## Table of density of states near the Fermi level and formation energy for crystals that contain germanium

Calculations with r2SCAN in GPAW 26.7.0 were carried out for 18 crystals that contain germanium, and the resulting density of states near the Fermi level and formation energy are tabulated below. The mean atomic mass is not a calculated result but follows from the formula.

<table>
<tr><th>crystal</th><th>structure</th><th>DOS within 0.2 eV of the Fermi level (states/eV per atom)</th><th>formation energy (eV/atom)</th><th>mean atomic mass (u)</th></tr>
<tr><td>GeSn3C2</td><td>P3m1</td><td>0.15</td><td>0.72</td><td>75.5</td></tr>
<tr><td>GeSiC2</td><td>C2/m</td><td>0.23</td><td>0.52</td><td>31.2</td></tr>
<tr><td>Si3Ge2SnC2</td><td>P3m1</td><td>0.09</td><td>0.43</td><td>46.5</td></tr>
<tr><td>Cd2Ge</td><td>antifluorite</td><td>0.21</td><td>0.10</td><td>99.1</td></tr>
<tr><td>Si3Ge4Sn3</td><td>Cm</td><td>0.03</td><td>0.09</td><td>73.1</td></tr>
<tr><td>GeSn</td><td>Pmna</td><td>0.07</td><td>0.07</td><td>95.7</td></tr>
<tr><td>Ta3Ge3SnC</td><td>Cm</td><td>0.34</td><td>0.05</td><td>111.4</td></tr>
<tr><td>Pt4GePb</td><td>P-6m2</td><td>0.55</td><td>−0.04</td><td>176.7</td></tr>
<tr><td>NbWGe4</td><td>C2/m</td><td>0.27</td><td>−0.09</td><td>94.5</td></tr>
<tr><td>Ni3Ge</td><td>Cu3Au type</td><td>0.58</td><td>−0.24</td><td>62.2</td></tr>
<tr><td>Cu2GeSe3</td><td>Imm2</td><td>0.13</td><td>−0.30</td><td>72.8</td></tr>
<tr><td>PdRuSiGe</td><td>P2_1</td><td>0.13</td><td>−0.40</td><td>77.1</td></tr>
<tr><td>Ti3Ge</td><td>Pm-3n</td><td>1.42</td><td>−0.44</td><td>54.1</td></tr>
<tr><td>Pd2Pt4Ge3</td><td>Amm2</td><td>0.22</td><td>−0.47</td><td>134.6</td></tr>
<tr><td>PdPt3Ge4</td><td>Pm</td><td>0.24</td><td>−0.48</td><td>122.8</td></tr>
<tr><td>BaMg2Ge2</td><td>I4/mmm</td><td>0.25</td><td>−0.54</td><td>66.2</td></tr>
<tr><td>Ba2HgGeO5</td><td>Pmm2</td><td>0.14</td><td>−1.83</td><td>69.8</td></tr>
<tr><td>Ba2ZnGeO5</td><td>Pmm2</td><td>0.10</td><td>−2.14</td><td>54.7</td></tr>
</table>

The highest density of states near the Fermi level in the table is found for Ti3Ge (1.42 states/eV per atom), the lowest for Si3Ge4Sn3 (0.03 states/eV per atom). No clear relation between the formation energy and the density of states near the Fermi level is seen in this table.

Whether all of these crystals can be made is not shown by calculations of this kind. Some of them exist only on paper.